### Calculated density and band gap for crystals that contain phosphorus

Using VASP with r2SCAN, the density and band gap were calculated for 15 crystals that contain phosphorus. The table shows the results.

| crystal | structure | density (g/cm³) | band gap (eV) |
|---|---|---|---|
| MgCdGe2P4 | I-4 | 3.79 | 1.77 |
| In6AsPN4 | P3m1 | 6.22 | 0.00 |
| Al4AsP3 | P-4m2 | 2.72 | 1.72 |
| TaNb2P3 | Fdd2 | 8.02 | 0.00 |
| Ti3Ag2P6TeO24 | R3 | 3.72 | 2.31 |
| Al3InSbAsP2 | Pm | 3.86 | 1.08 |
| GaInSbP | Pmc2_1 | 5.17 | 0.64 |
| Ga7Sb3P4 | R3m | 4.88 | 0.00 |
| CdP2 | P2_1/c | 4.11 | 0.73 |
| Al8In2Sb5P5 | Cm | 3.93 | 0.75 |
| Cd2PI | P3m1 | 4.93 | 0.45 |
| W3PN2 | P-62c | 14.33 | 0.00 |
| In2CdSnAs3P | P1 | 5.36 | 0.00 |
| CaMgPb2P4 | P222_1 | 4.36 | 0.81 |
| Zr2P2S | P-3m1 | 4.67 | 0.47 |

W3PN2 has the highest density in the table, 14.33 g/cm³, and Al4AsP3 the lowest, 2.72 g/cm³. A larger band gap mostly goes with a lower density in this table. The tendency does not hold for GaInSbP and Ga7Sb3P4: GaInSbP has the larger band gap, 0.64 eV against 0.00 eV, but a higher density, 5.17 g/cm³ against 4.88 g/cm³.